# The Fermi velocity, volume per atom and minimum optical phonon frequency of elemental crystals

The following table contains the Fermi velocity, volume per atom and minimum optical phonon frequency of 7 elemental crystals. None of the values are measured. They were obtained from calculations with r2SCAN in the unnamed plane-wave code.

```
crystal        mean Fermi velocity (×10⁵ m/s)  volume per atom (Å³)  min. optical phonon at Γ (cm⁻¹)
Sc (hcp)                                  2.4                 24.91                            129.2
Y (hcp)                                   2.8                 33.49                             87.1
Zr (P6/mmm)                               3.5                 23.14                             88.3
Rh (P6_3/mmc)                             4.3                 13.74                             91.3
Ta (hcp)                                  5.1                 18.48                            -79.8
In (Cmce)                                 7.3                 28.93                             45.6
Sn (hcp)                                 13.5                 27.03                             12.1
```

The highest minimum optical phonon frequency in the table belongs to Sc (129.2 cm⁻¹), while Ta has the lowest (-79.8 cm⁻¹). Crystals with a higher minimum optical phonon frequency tend to have a lower Fermi velocity, although the relation is not strict. The comparison of Rh with Y runs against this pattern. Although Rh has a higher minimum optical phonon frequency (91.3 cm⁻¹ versus 87.1 cm⁻¹), its Fermi velocity of 4.3 ×10⁵ m/s is higher than that of Y (2.8 ×10⁵ m/s). Imaginary phonon frequencies are listed in the table as negative numbers. Where such a value appears, the structure is not stable in the form given.